Values of mean nearest-neighbour distance, elastic constant C33 and Debye temperature across crystals of space group I-4m2

The table below lists the mean nearest-neighbour distance, elastic constant C33 and Debye temperature of 8 crystals of space group I-4m2, all calculated with MACE-MPA-0 in MACE 0.3.16.

```
crystal	mean nearest-neighbour distance (Å)	C33 (GPa)	elastic Debye temperature (K)
ZrNbSi2O8	1.726	436.18	647.5
Sc5Al2N7	2.033	148.48	533.3
VMnN	1.946	83.73	506.6
AlGa2P3	2.381	123.73	423.2
Ga2InB2P5	2.196	161.37	386.1
Cu2PtRh	2.659	253.09	305.2
GaIn4As4P	2.608	75.37	236.4
CdHgTeSe	2.762	44.77	148.6
```

There is a rough trend in the table: a larger mean nearest-neighbour distance mostly comes with a lower Debye temperature. Take Sc5Al2N7 (mean nearest-neighbour distance 2.033 Å, Debye temperature 533.3 K) and VMnN (mean nearest-neighbour distance 1.946 Å, Debye temperature 506.6 K). The first has the larger mean nearest-neighbour distance, but its Debye temperature is higher, which goes against the trend. Of all the entries, CdHgTeSe has the largest mean nearest-neighbour distance, at 2.762 Å, and ZrNbSi2O8 has the smallest, at 1.726 Å.